### Computed band gaps of selected crystals of space group P-4m2 that contain tin

Listed here are 11 crystals of space group P-4m2 that contain tin together with their band gaps. The values come from WC calculations run in FLEUR MaX-R8.1. These calculations start from structures that had already been relaxed with PBEsol. The column for mean atomic mass needs no calculation, since the formula determines it.

```
crystal	band gap (eV)	mean atomic mass (u)
TaSnC2	0.00	80.92
Hf3SnO8	2.59	65.18
Mn3Co3Sn2	0.00	72.38
Hf2Ni2GeSn	0.48	110.95
SiGe2Sn	0.00	73.01
SiSnC2	1.07	42.70
Ge2SnPb	0.00	117.79
ZrSnC2	0.30	58.49
TiSnC2	0.64	47.65
GeSnC2	1.25	53.84
GeSn2C	0.00	80.52
```

In most cases, a crystal whose band gap is larger has a lower mean atomic mass. The trend does not hold for Hf2Ni2GeSn and Mn3Co3Sn2. Although Hf2Ni2GeSn has a larger band gap (0.48 eV versus 0.00 eV), its mean atomic mass is higher, at 110.95 u compared with 72.38 u.